I calculated the elastic constant C12, density and volume per atom of 12 crystals of space group P3m1 with SevenNet-0, using SevenNet, and the values are collected in the table below.

```
crystal      C12 (GPa)  density (g/cm³)  volume per atom (Å³)
Mg2HgTe2Se        26.5              4.9                 32.74
Zn5PbTe6          29.3              5.6                 31.87
AlAuTe2           38.0              6.4                 31.24
Ge2Sn4Te5Se       22.4              6.0                 30.80
MgMn5Se3S3        41.6              3.6                 24.48
CoPtAsI          110.6              9.6                 19.63
NaCoCuS2          37.5              4.2                 16.76
LaGdO3           124.9              7.3                 15.55
AlGa3In2N6       119.9              5.9                 12.93
Mg4Zn3NiO8       100.3              4.1                 12.24
ZrHfVN3          240.6              9.3                 10.79
CrW2MoN4         296.1             11.9                 10.01
```

The spread in elastic constant C12 is set by CrW2MoN4, at 296.1 GPa, and Ge2Sn4Te5Se, at 22.4 GPa. There is a loose tendency for crystals with a higher elastic constant C12 to have a smaller volume per atom. An exception I noticed is Zn5PbTe6: its elastic constant C12 of 29.3 GPa is above the 22.4 GPa of Ge2Sn4Te5Se, but its volume per atom, 31.87 Å³, is larger than the 30.80 Å³ I get for Ge2Sn4Te5Se. A further case is MgMn5Se3S3 compared with NaCoCuS2. With 41.6 GPa against 37.5 GPa, MgMn5Se3S3 has a higher elastic constant C12, though its volume per atom is larger, at 24.48 Å³ for MgMn5Se3S3 and 16.76 Å³ for NaCoCuS2. Among the 3 crystals that contain nitrogen, the mean elastic constant C12 is 218.9 GPa, compared with 59.0 GPa for the remaining ones.

Keep in mind that a calculation like this does not show whether each crystal can be made, and a few exist only on paper.